Table of layer spacing, minimum direct gap and electron affinity for sheets that contain molybdenum

Below are 9 sheets that contain molybdenum with their layer spacing, minimum direct gap and electron affinity. All values were calculated with r2SCAN+rVV10 using the unnamed code.

\begin{tabular}{lrrrr}
\hline
crystal & form & layer spacing (Å) & minimum direct gap (eV) & electron affinity (eV) \\
\hline
WMoTe4 & 3 layers & 7.27 & 1.1 & 3.831 \\
WMoSe4 & 2 layers & 6.58 & 1.5 & 3.947 \\
MoTe2 & 4 layers & 7.10 & 1.1 & 4.003 \\
MoTe4Br & 2 layers & 6.67 & 1.2 & 4.008 \\
MoSe2 & 4 layers & 6.57 & 1.5 & 4.138 \\
MoSeS & 2 layers & 6.43 & 1.6 & 4.287 \\
MoS2 & 2 layers & 6.22 & 1.7 & 4.404 \\
ZnMoO4 & 2 layers & 6.17 & 3.3 & 4.912 \\
MoO3 & 3 layers & 6.91 & 3.2 & 6.591 \\
\hline
\end{tabular}

At 7.27 Å, the layer spacing of WMoTe4 is the largest layer spacing here. The smallest layer spacing is that of ZnMoO4, at 6.17 Å. Crystals with a larger minimum direct gap tend to have a smaller layer spacing. Not every pair fits. The minimum direct gap of MoO3 is larger than that of MoSe2 (3.2 eV against 1.5 eV), and still the layer spacing of MoO3 is larger (6.91 Å against 6.57 Å). On average, the layer spacing is 7.01 Å for the 3 crystals that contain tellurium and 6.48 Å for the rest.